Exercise on crystals of space group Pmma that contain copper: volume per atom and density

For this exercise we calculated the volume per atom and density of 8 crystals of space group Pmma that contain copper with MACE-MPA-0, using MACE, and collected the results in the table. The column with the mean atomic mass comes straight from the formula, not from the calculations.

\begin{tabular}{lrrr}
\hline
crystal & volume per atom (Å³) & mean atomic mass (u) & density (g/cm³) \\
\hline
NiCu & 11.4 & 61 & 8.883 \\
Co2CuGe2 & 12.9 & 65 & 8.431 \\
CuRh & 13.2 & 83 & 10.464 \\
Fe2NiCuPt4 & 13.9 & 127 & 15.181 \\
TiCu & 14.4 & 56 & 6.421 \\
InCu3O2 & 15.5 & 56 & 6.025 \\
BaCuO2 & 16.3 & 58 & 5.924 \\
ZrHfCu2 & 17.5 & 99 & 9.393 \\
\hline
\end{tabular}

No crystal in the table exceeds Fe2NiCuPt4 in density (15.181 g/cm³), and none falls below BaCuO2 (5.924 g/cm³). In most cases, the crystal with the higher density also has the higher mean atomic mass. Compare TiCu with BaCuO2. Although TiCu has the higher density of the two (6.421 g/cm³ against 5.924 g/cm³), its mean atomic mass of 56 u is lower than the 58 u of BaCuO2. Compared with TiCu, the crystal BaCuO2 has heavier atoms but is still less dense. Its atoms take up more room, 16.3 Å³ against 14.4 Å³ per atom. With density equal to mean atomic mass divided by volume per atom, the larger volume explains the difference completely.